### Table of maximum shift of a host atom and defect formation energy for point defects in crystals that contain oxygen

We ran PET-OMAD-S+D3(BJ) calculations in UPET for 11 point defects in crystals that contain oxygen. The table shows the resulting maximum shift of a host atom and defect formation energy.

```
crystal     crystal structure                                             defect  max. shift of a host atom (Å)  defect formation energy (eV)
ZrHf2TiO8                Pmm2  Zr-on-Hf antisite (site 1 of 2), cell of 24 atoms                            0.0                          0.30
HfTiO4                P-42_1m                Hf-on-Ti antisite, cell of 24 atoms                            0.1                         -1.24
GeSnO4                   Cmmm                Ge-on-Sn antisite, cell of 24 atoms                            0.1                          0.13
Au2O3                    Fdd2          O vacancy (2-fold site), cell of 29 atoms                            0.2                          0.99
Cu7AgO4                  P2/m         Cu vacancy (site 3 of 4), cell of 23 atoms                            0.2                          0.23
AlGa2InO6                  R3                In-on-Al antisite, cell of 40 atoms                            0.2                          4.15
SiO2                       P1          O vacancy (site 1 of 8), cell of 23 atoms                            0.3                          1.35
PbTiO3                   P4mm                       Pb vacancy, cell of 29 atoms                            0.5                          4.72
ZrTi2Pb3O9                 Pm         Pb vacancy (8-fold site), cell of 29 atoms                            0.6                          4.24
CaH2CClO3                C2/m                       Ca vacancy, cell of 31 atoms                            1.0                          8.34
Ba3In2SeO5             P4/mmm                  Ba interstitial, cell of 34 atoms                            1.1                          3.50
```

The maximum shift of a host atom spans from 0.0 Å for the Zr-on-Hf antisite in ZrHf2TiO8 to 1.1 Å for the Ba interstitial in Ba3In2SeO5. Crystals with a higher defect formation energy tend to have a larger maximum shift of a host atom as well. Not all crystals follow it. The Pb vacancy in PbTiO3 has a higher defect formation energy than the Ba interstitial in Ba3In2SeO5, 4.72 eV versus 3.50 eV. Its maximum shift of a host atom, however, is smaller: 0.5 Å versus 1.1 Å. There is a further exception. The In-on-Al antisite in AlGa2InO6 has a higher defect formation energy than the O vacancy in SiO2, 4.15 eV against 1.35 eV. Its maximum shift of a host atom, however, is smaller. The values are 0.2 Å for the In-on-Al antisite in AlGa2InO6 and 0.3 Å for the O vacancy in SiO2. Defect energies here refer to the pure elements as the source and sink of atoms. The defects are neutral.